We calculated the band gap and effective electron mass of 6 crystals that contain boron. The method was PBE+D3(BJ), and the program was VASP 6.6.1. The results are in the table. Before these calculations, the structures were relaxed with PBEsol. The mean atomic mass came from the formula alone, not from the calculations.

```
crystal,band gap (eV),mean atomic mass (u),electron mass (mₑ)
CsKB6H6 (F-43m),4.611,17,0.9
AlBN2 (Pmc2_1),4.013,16,0.7
AlBPN (Pmc2_1),0.731,21,0.5
Al6GaBN8 (F-43m),3.221,22,0.4
AlBP2 (Pmc2_1),0.373,25,0.4
GaBSbAs (R3m),0.621,69,0.3
```

A larger band gap generally went with a lower mean atomic mass. This was a tendency, not a strict rule. An exception appeared with CsKB6H6. Its band gap of 4.611 eV exceeded the 4.013 eV of AlBN2. Its mean atomic mass of 17 u was nonetheless higher than that of AlBN2, which was 16 u. The band gap was largest for CsKB6H6 (4.611 eV) and smallest for AlBP2 (0.373 eV).